Calculations with PBEsol in VASP were carried out for 10 crystals of four elements. The table gives the resulting formation energy and volume per atom. Unlike the other columns, the mean atomic mass is derived from the formula alone and was not calculated.

| crystal | formation energy (eV/atom) | volume per atom (Å³) | mean atomic mass (u) |
|---|---|---|---|
| KAlSn2O6 (P4/mmm) | −1.43 | 12.7 | 39.95 |
| MgHfCu2S4 (P-3m1) | −0.77 | 20.0 | 57.27 |
| Al6Co2RhRu3 (P2/m) | −0.71 | 12.6 | 57.16 |
| ZrNi2PdSi4 (Pm) | −0.55 | 14.0 | 53.42 |
| TiTa2WSi4 (Pmm2) | −0.35 | 15.1 | 88.24 |
| Al7BSb4As4 (Pm) | −0.07 | 24.8 | 61.65 |
| ZrHfNb2W2 (Imm2) | −0.05 | 18.7 | 137.20 |
| Cd2GeSnAs4 (Aem2) | −0.03 | 26.7 | 89.48 |
| NaAuB2Te4 (I422) | 0.17 | 22.2 | 94.00 |
| SiGeSn2Te8 (Pmmm) | 0.19 | 31.8 | 113.24 |

The largest volume per atom in the table belongs to SiGeSn2Te8 (31.8 Å³), the smallest to Al6Co2RhRu3 (12.6 Å³). In general, the volume per atom is larger where the formation energy is higher, with some exceptions. Not every pair follows the trend, however. ZrNi2PdSi4 has a higher formation energy than MgHfCu2S4, with −0.55 eV/atom compared with −0.77 eV/atom, but its volume per atom of 14.0 Å³ is smaller than the 20.0 Å³ of MgHfCu2S4.